The following table gives 8 crystals of space group C2/m together with their density and mean nearest-neighbour distance, as obtained from PBEsol calculations run in VASP. Do not mistake the mean atomic mass for a computed property, because it comes straight from the formula of each crystal.

| crystal | density (g/cm³) | mean nearest-neighbour distance (Å) | mean atomic mass (u) |
|---|---|---|---|
| LiSc | 2.08 | 2.859 | 26 |
| TiSiGe | 5.55 | 2.510 | 50 |
| Sc5In2N7 | 5.65 | 2.232 | 39 |
| KTaO3 | 5.67 | 2.060 | 54 |
| CoNi2B3 | 7.45 | 1.928 | 35 |
| Hf5As5O2 | 10.75 | 2.379 | 108 |
| ZrW3N4 | 13.73 | 2.115 | 87 |
| Nb2W3 | 15.04 | 2.747 | 147 |

The density follows the mean atomic mass fairly well here. In most pairs of crystals, the one with the higher mean atomic mass also has the higher density. One exception is worth pointing out: TiSiGe has a higher mean atomic mass than CoNi2B3 (50 u against 35 u), but its density is lower, 5.55 g/cm³ compared with 7.45 g/cm³. Although the atoms of TiSiGe are heavier than those of CoNi2B3, TiSiGe is the less dense crystal. This is because each atom occupies more space, 14.806 Å³ compared with 7.752 Å³. Density depends only on mass and volume per atom, so the larger volume more than makes up for the heavier atoms. The density is highest for Nb2W3 (15.04 g/cm³) and lowest for LiSc (2.08 g/cm³).